For 8 crystals of space group I-4 we have calculated the band gaps with r2SCAN, using the unnamed code, and the results are collected in the following table. The geometry of each crystal comes from an earlier relaxation with PBEsol, which is a different method from the one used here. One column stands apart: the mean atomic mass is fixed by the formula and is not a result of the calculations.

```
crystal     band gap (eV)  mean atomic mass (u)
ZrHfGe2O8           4.721                    45
Al2GaInN4           2.548                    37
MgZn4O5             1.676                    37
AlGaCu2Se4          0.989                    67
VAlSe4              0.539                    66
VGaSe4              0.198                    73
MnGaCu2Te4          0.000                    95
ZnAu2SnSe4          0.000                   112
```

Among the 4 crystals that contain selenium, the mean band gap is 0.431 eV. The remaining crystals have a mean of 2.236 eV. A higher mean atomic mass mostly goes together with a smaller band gap in this table, although some crystals depart from this. Compare ZrHfGe2O8 with MgZn4O5. The mean atomic mass is 45 u for ZrHfGe2O8 and 37 u for MgZn4O5, so that of ZrHfGe2O8 is higher. Even so, the band gap of ZrHfGe2O8, 4.721 eV, is larger than that of MgZn4O5, 1.676 eV. These calculations do not tell us whether every crystal listed can be made. Some of them have so far existed only on paper.